# Outward shift of the neighbours, defect formation energy and maximum shift of a host atom of point defects in crystals that contain ruthenium

The table below gives the outward shift of the neighbours, defect formation energy and maximum shift of a host atom of 12 point defects in crystals that contain ruthenium. I calculated all values with PET-MAD-S 1.6 in UPET 0.3.1.

| crystal | crystal structure | defect | mean outward shift of neighbours (Å) | defect formation energy (eV) | max. shift of a host atom (Å) |
|---|---|---|---|---|---|
| GaRu3 | P6_3/mmc | Ru-on-Ga antisite, cell of 24 atoms | -0.021 | -0.73 | 0.037 |
| V2RuMo | Heusler | Mo vacancy, cell of 31 atoms | -0.059 | 2.04 | 0.059 |
| TaRu3 | Cu3Au type | Ta vacancy, cell of 31 atoms | -0.066 | 4.49 | 0.066 |
| TiVRuC | P-3m1 | Ti vacancy, cell of 31 atoms | 0.037 | 5.15 | 0.092 |
| TaRuN | P4/nmm | N vacancy, cell of 23 atoms | -0.049 | 2.02 | 0.099 |
| YRu2Si2 | I4/mmm | Ru vacancy, cell of 24 atoms | -0.081 | 2.54 | 0.104 |
| YRu3B2 | P6/mmm | B vacancy, cell of 35 atoms | 0.046 | 2.23 | 0.174 |
| LaAlRu | Imma | Ru vacancy, +2.25% biaxial strain in the (001) plane, cell of 23 atoms | 0.034 | 0.97 | 0.198 |
| Ru4Si3Ge | R3 | Ru vacancy (next to 2 Ge, 6 Ru and 5 Si), cell of 31 atoms | -0.064 | 1.42 | 0.220 |
| RuO2 | P4_2/mnm | Ru vacancy, cell of 23 atoms | 0.178 | 4.01 | 0.228 |
| PtRuRe2Si2 | Pmn2_1 | Pt vacancy, cell of 23 atoms | -0.226 | 2.00 | 0.302 |
| PtRuSiGe | P2_1 | Ru vacancy, cell of 31 atoms | -0.068 | 1.23 | 0.481 |

- The defect formation energy is highest for the Ti vacancy in TiVRuC and lowest for the Ru-on-Ga antisite in GaRu3, with values of 5.15 eV and -0.73 eV.
- In this table, the defect formation energy and the maximum shift of a host atom show no clear relation to each other.
- A similar defect formation energy need not mean a similar maximum shift of a host atom. The N vacancy in TaRuN and the Pt vacancy in PtRuRe2Si2 have defect formation energies of 2.02 eV and 2.00 eV, but maximum shifts of a host atom of 0.099 Å and 0.302 Å.

I treat the defects as neutral and give their energies for exchange of atoms with the pure elements.